### The Fermi velocity and density of states near the Fermi level of crystals of two elements compared

For this exercise we take 10 crystals of two elements and tabulate their Fermi velocity and density of states near the Fermi level, values that were calculated with revPBE using Elk. Before these calculations, the structures were relaxed with r2SCAN, a different method. The mean atomic mass in the table is not a result of the calculations but follows directly from the formula.

| crystal | structure | mean Fermi velocity (×10⁵ m/s) | mean atomic mass (u) | DOS within 0.2 eV of the Fermi level (states/eV per atom) |
|---|---|---|---|---|
| ZrCu | CsCl type | 2.9 | 77.4 | 1.40 |
| LaHg | CsCl type | 3.2 | 169.8 | 1.45 |
| PtSi | wurtzite | 9.3 | 111.6 | 0.32 |
| PtSi | CsCl type | 9.8 | 111.6 | 0.33 |
| LaZn | CsCl type | 4.0 | 102.1 | 1.06 |
| PtSi | NiAs type | 9.0 | 111.6 | 0.36 |
| PtSi | zinc blende | 9.5 | 111.6 | 0.41 |
| LaAg | CsCl type | 4.5 | 123.4 | 1.07 |
| LaMg | CsCl type | 3.4 | 81.6 | 1.09 |
| AlRu | CsCl type | 5.5 | 64.0 | 0.80 |

- The density of states near the Fermi level and the Fermi velocity tend to move in opposite directions: where the density of states near the Fermi level is higher, the Fermi velocity is usually lower.
- One exception is LaHg compared with ZrCu. Its density of states near the Fermi level of 1.45 states/eV per atom exceeds the 1.40 states/eV per atom of ZrCu, while its Fermi velocity of 3.2 ×10⁵ m/s is higher than the 2.9 ×10⁵ m/s of ZrCu.
- Taking the 4 crystals that contain platinum as one group, we find a mean density of states near the Fermi level of 0.35 states/eV per atom, and for all other crystals 1.15 states/eV per atom.